Computed effective electron mass and minimum direct gap for crystals of two elements

We calculate effective electron mass and minimum direct gap for 12 crystals of two elements with PBE, running FLEUR, and list the results below. We take structures that were relaxed beforehand with PBEsol, not with the method of these calculations. Mean atomic mass needs no calculation. The formula fixes it.

\begin{tabular}{lrrr}
\hline
crystal & electron mass (mₑ) & mean atomic mass (u) & minimum direct gap (eV) \\
\hline
ZnO (P4\_2/mnm) & 0.165 & 41 & 0.82 \\
TlBr (CsCl type) & 0.184 & 142 & 1.70 \\
TlCl (CsCl type) & 0.218 & 120 & 1.93 \\
TlI (CsCl type) & 0.279 & 166 & 1.86 \\
Li3N (P6/mmm) & 0.315 & 9 & 1.31 \\
Mg3P2 (P-3m1) & 0.338 & 27 & 1.84 \\
CsI (rock salt) & 0.343 & 130 & 4.04 \\
MgF2 (fluorite) & 0.498 & 21 & 7.15 \\
KF (rock salt) & 0.543 & 29 & 6.29 \\
CsCl (CsCl type) & 0.561 & 84 & 5.36 \\
BaCl2 (P-62m) & 0.610 & 69 & 4.57 \\
LiO (P6\_3/mmc) & 0.921 & 11 & 2.25 \\
\hline
\end{tabular}

The table shows the effective electron mass mostly following the minimum direct gap: larger minimum direct gap, larger effective electron mass. Not every pair follows the pattern. For MgF2 and LiO, the minimum direct gaps are 7.15 eV and 2.25 eV, so MgF2 has the larger minimum direct gap, yet the effective electron masses are 0.498 mₑ and 0.921 mₑ, and the effective electron mass of MgF2 is the smaller one. The 3 crystals that contain thallium have a mean effective electron mass of 0.227 mₑ. The others average 0.477 mₑ. LiO has the largest effective electron mass in the table, at 0.921 mₑ, and ZnO the smallest, at 0.165 mₑ.